Using GPAW with HSE06@PBE, band gap and electron affinity were calculated for 15 single layers. The table gives the results. Relaxation of the structures was done separately, with rev-vdW-DF2, before the runs listed here.

```
crystal   band gap (eV)  electron affinity (eV)
Sb4Te5Se          0.952                    4.11
SnPb2O3           3.222                    1.92
ZnPtO2            2.179                    4.53
GeTe              0.486                    4.40
GeSiO3            5.505                    1.19
CdPTe3            1.410                    4.01
Ag2ReCl6          2.513                    4.78
LiHO              5.598                    0.97
MgCl2             7.441                    1.78
LiAgReI6          1.789                    4.59
PbSeO3            4.867                    1.95
Ge2TeSe           0.899                    3.46
WTeSe             1.938                    3.03
PbC2O4            4.596                    2.36
PbI2              3.255                    3.55
```

At 7.441 eV, the band gap of MgCl2 is the largest in the set, while GeTe sits at the bottom with 0.486 eV. Crystals with a larger band gap mostly have a smaller electron affinity, though not in every case.

Not every pair fits. Ag2ReCl6 has 2.513 eV for the band gap and Ge2TeSe has 0.899 eV, but the electron affinity of Ag2ReCl6 (4.78 eV) is larger than that of Ge2TeSe (3.46 eV). Compare ZnPtO2 with CdPTe3 as well. The band gap of ZnPtO2 is larger (2.179 eV vs 1.410 eV), while the electron affinity of ZnPtO2 is larger (4.53 eV vs 4.01 eV). Similar band gap, different electron affinity: SnPb2O3 has 3.222 eV and 1.92 eV, PbI2 has 3.255 eV and 3.55 eV.